For 10 crystals that contain silicon, the table gives the minimum direct gaps as calculated with PBE0@PBE in GPAW 26.7.0. The crystal structures had been relaxed with r2SCAN beforehand. The mean atomic mass requires no calculation beyond the formula.

| crystal | structure | mean atomic mass (u) | minimum direct gap (eV) |
|---|---|---|---|
| ZrSi2O6 | C222 | 27 | 7.8 |
| Si3CO8 | P1 | 19 | 8.6 |
| Si3Ge3N8 | Pm | 30 | 5.7 |
| ZnSiN2 | Pna2_1 | 30 | 5.9 |
| ZrSi2GeO8 | P3 | 29 | 7.3 |
| SiGeO4 | I4_1md | 27 | 5.9 |
| Si7Ge | P-4m2 | 34 | 1.8 |
| Zr2Si2SO7 | Cm | 32 | 5.6 |
| SnSiO4 | Cmmm | 35 | 4.9 |
| Si2GeSn3N8 | Pm | 43 | 3.3 |

In most cases, a crystal whose minimum direct gap is larger has a lower mean atomic mass. An exception: ZrSi2GeO8, with a larger minimum direct gap than SiGeO4 (7.3 eV against 5.9 eV), has a mean atomic mass of 29 u, which is higher than the 27 u of SiGeO4. Highest value of minimum direct gap: Si3CO8, 8.6 eV. Lowest value: Si7Ge, 1.8 eV. Averaged over the 6 crystals that contain oxygen, the minimum direct gap is 6.7 eV. Averaged over the others, it is 4.2 eV. Calculations of this kind do not show whether all of these crystals can be made. Some of them exist only on paper.